# Minimum direct gap, electron affinity and ionisation energy of films that contain vanadium

Here we have calculated the minimum direct gap, electron affinity and ionisation energy for 12 films that contain vanadium, using r2SCAN as the method and VASP as the program, and collected the results in a table.

| crystal | crystal structure | film | minimum direct gap (eV) | electron affinity (eV) | ionisation energy (eV) |
|---|---|---|---|---|---|
| Li2VO2F(110) | C2/m | 7.9 Å | 0.6 | 2.58 | 3.21 |
| LaVO4(110) | I4_1/amd | 7.9 Å | 3.3 | 4.12 | 7.39 |
| YVO4(001) | I4_1/a | 11.1 Å | 3.1 | 4.50 | 7.59 |
| VGe2Sb(11-20) | R3m | 3.6 Å | 0.5 | 4.53 | 4.93 |
| V2CdO6(010) | C2/m | 7.2 Å | 3.1 | 4.66 | 7.77 |
| LuVO4(001) | I4_1/a | 8.2 Å | 2.9 | 4.85 | 7.76 |
| MgV2O6(010) | C2/m | 6.9 Å | 3.1 | 4.89 | 7.96 |
| NbVO5(010) | Cm | 9.2 Å | 2.2 | 4.94 | 7.01 |
| TaVO5(010) | P2_1/m | 7.5 Å | 2.1 | 4.96 | 6.95 |
| BiVO4(110) | I4_1/amd | 10.3 Å | 2.9 | 5.12 | 7.91 |
| V2Zn2O7(110) | C2/m | 5.0 Å | 2.9 | 5.20 | 8.01 |
| V2O5(010) | Pmmn | 17.4 Å | 1.7 | 5.66 | 6.90 |

The minimum direct gap and the ionisation energy generally go up together here: where the minimum direct gap is larger, the ionisation energy is usually higher too. An exception can be found in LaVO4(110) and V2Zn2O7(110). With 3.3 eV, LaVO4(110) has a larger minimum direct gap than V2Zn2O7(110) with 2.9 eV, yet its ionisation energy (7.39 eV) is lower than the ionisation energy of V2Zn2O7(110) (8.01 eV). Reading down the column, we find that the ionisation energy is highest for V2Zn2O7(110), at 8.01 eV, and lowest for Li2VO2F(110), at 3.21 eV.